Here are 12 crystals that contain aluminium with their effective electron mass, mean nearest-neighbour distance and effective hole mass. The values come from r2SCAN calculations run in GPAW. The mean atomic mass is taken from the formula, not from any of the calculations. Bear in mind that some of these crystals exist only on paper, and calculations like these don't show which ones can be made.

| crystal | electron mass (mₑ) | mean nearest-neighbour distance (Å) | mean atomic mass (u) | hole mass (mₑ) |
|---|---|---|---|---|
| TaAlO4 (Cmmm) | 0.89 | 1.944 | 45 | 1.6 |
| AlBiO3 (R3m) | 0.33 | 1.937 | 57 | 1.4 |
| LuAlO3 (P6_3/mmc) | 0.38 | 1.929 | 50 | 1.2 |
| BeAl2C2 (P-3m1) | 0.36 | 2.024 | 17 | 0.5 |
| ScAlN2 (P-6m2) | 0.58 | 2.034 | 25 | 0.4 |
| Y3Sc2AlN6 (P2/m) | 0.28 | 2.268 | 39 | 0.4 |
| Al3AsP2 (P3m1) | 0.32 | 2.386 | 36 | 0.3 |
| Al4As3P (P-43m) | 0.30 | 2.419 | 45 | 0.3 |
| AlIn2As2P (I-4m2) | 0.08 | 2.518 | 73 | 0.2 |
| GaAlSb2 (R3m) | 0.06 | 2.658 | 85 | 0.1 |
| AlIn3Sb2As2 (C2) | 0.04 | 2.595 | 96 | 0.1 |
| AlGaIn2Sb4 (P-4m2) | 0.04 | 2.715 | 102 | 0.1 |

Going up in mean nearest-neighbour distance, the effective hole mass mostly goes down: a larger mean nearest-neighbour distance tends to come with a smaller effective hole mass. One exception is TaAlO4 compared with LuAlO3: the mean nearest-neighbour distance of TaAlO4 is larger (1.944 Å against 1.929 Å), but its effective hole mass is larger, at 1.6 mₑ against 1.2 mₑ. The largest mean nearest-neighbour distance here belongs to AlGaIn2Sb4, at 2.715 Å. The smallest mean nearest-neighbour distance belongs to LuAlO3, at 1.929 Å.